Density and volume per atom of crystals of space group P4mm

Here are calculated density and volume per atom for 7 crystals of space group P4mm. The calculations were done with MACE-MPA-0 in MACE 0.3.16. The mean atomic mass needs no calculation and follows directly from each formula.

| crystal | density (g/cm³) | mean atomic mass (u) | volume per atom (Å³) |
|---|---|---|---|
| MnFeCo3Pd3 | 9.43 | 75.9 | 13.356 |
| TiAlCoNi | 6.32 | 48.1 | 12.649 |
| Ba3ZrTi2O9 | 5.87 | 49.5 | 14.006 |
| Ta4BrN | 13.49 | 136.3 | 16.770 |
| TiPtRu3Si5 | 8.61 | 68.7 | 13.248 |
| TiTaCoRu | 11.11 | 97.2 | 14.525 |
| Mn3ZnAl5Cu3 | 5.84 | 46.3 | 13.174 |

Sorting by mean atomic mass puts the crystals roughly, but not exactly, in order of rising volume per atom. One exception is MnFeCo3Pd3: its mean atomic mass is higher than that of Ba3ZrTi2O9 (75.9 u against 49.5 u), yet its volume per atom is smaller (13.356 Å³ against 14.006 Å³). Of all entries, Ta4BrN has the largest volume per atom, at 16.770 Å³, and TiAlCoNi has the smallest, at 12.649 Å³.